The defect formation energy and gap between filled and empty levels of 13 point defects in crystals that contain germanium were calculated with PBEsol, using VASP 6.6.1, and are collected in the table.

| crystal | crystal structure | defect | defect formation energy (eV) | gap between filled and empty levels (eV) |
|---|---|---|---|---|
| SiGeO4 | C222_1 | Ge-on-Si antisite, cell of 24 atoms | 3.5 | 3.99 |
| In2SiGeO7 | Cm | Ge interstitial, cell of 34 atoms | 3.3 | 0.92 |
| SiGe | Cm | Ge-on-Si antisite (site 1 of 5), cell of 30 atoms | 0.0 | 0.44 |
| GeSn5N8 | F-43m | Ge-on-Sn antisite (4-fold site), cell of 28 atoms | 0.0 | 0.30 |
| SiGe2 | C2/m | Ge-on-Si antisite (next to 2 Ge and 2 Si), cell of 36 atoms | 0.0 | 0.26 |
| Si3Ge | Amm2 | Ge-on-Si antisite (next to 4 Si), +0.75% biaxial strain in the (11-20) plane, cell of 32 atoms | -0.1 | 0.14 |
| SiGe3 | P3m1 | Ge-on-Si antisite (site 2 of 2), cell of 32 atoms | -0.1 | 0.10 |
| Si3Ge3Sn2 | Cm | Ge vacancy (next to 2 Ge and 2 Si), cell of 31 atoms | 1.8 | 0.00 |
| Si7Ge | Pm | H interstitial, cell of 33 atoms | 1.4 | 0.00 |
| GeSnSeS | R3m | Se-on-Sn antisite, cell of 28 atoms | 1.6 | 0.00 |
| GeSnO4 | Pmn2_1 | Sn vacancy, cell of 23 atoms | 11.6 | 0.00 |
| SiGe5N8 | R-3m | N vacancy (next to 3 Ge and 1 Si), cell of 27 atoms | 2.7 | 0.00 |
| HfGe2SnO8 | Cmm2 | H interstitial, cell of 25 atoms | 1.0 | 0.00 |

The gap between filled and empty levels and the defect formation energy appear unrelated for these crystals. Splitting the table, the 4 crystals that contain oxygen average 1.23 eV in gap between filled and empty levels, while the others average 0.14 eV.